The following 13 crystals of space group P4/mmm were calculated with PET-OMAD-S, using UPET. For each crystal the table shows the mean nearest-neighbour distance and shear modulus.

\begin{tabular}{lrr}
\hline
crystal & mean nearest-neighbour distance (Å) & shear modulus (GPa) \\
\hline
ScZrN2 & 2.25 & 168 \\
AgIr3 & 2.68 & 130 \\
TiAgIr2 & 2.72 & 121 \\
ZrSiN2 & 2.22 & 79 \\
Sc6AlB2Sb & 2.48 & 67 \\
Al2CuRh & 2.56 & 64 \\
SrCaF4 & 2.40 & 38 \\
Ca2SeS & 2.88 & 36 \\
Ca2TeS & 3.00 & 31 \\
GaInS2 & 2.71 & 22 \\
Li2GaPb & 2.89 & 17 \\
CsHgIBr2 & 3.05 & 11 \\
SrCa & 4.01 & 8 \\
\hline
\end{tabular}

ScZrN2 has the highest shear modulus in the table (168 GPa), and SrCa the lowest (8 GPa). The mean nearest-neighbour distance and the shear modulus tend to move in opposite directions here: a larger mean nearest-neighbour distance usually comes with a lower shear modulus. Compare TiAgIr2 with SrCaF4. Although TiAgIr2 has the larger mean nearest-neighbour distance (2.72 Å versus 2.40 Å), its shear modulus of 121 GPa is higher than the 38 GPa of SrCaF4. Another exception is found for AgIr3 and ZrSiN2. With 2.68 Å, AgIr3 has a larger mean nearest-neighbour distance than ZrSiN2 with 2.22 Å, while the shear modulus of AgIr3 (130 GPa) is higher than that of ZrSiN2 (79 GPa). Averaged over the 4 crystals that contain calcium, the shear modulus is 28 GPa. For the remaining crystals the mean is 75 GPa.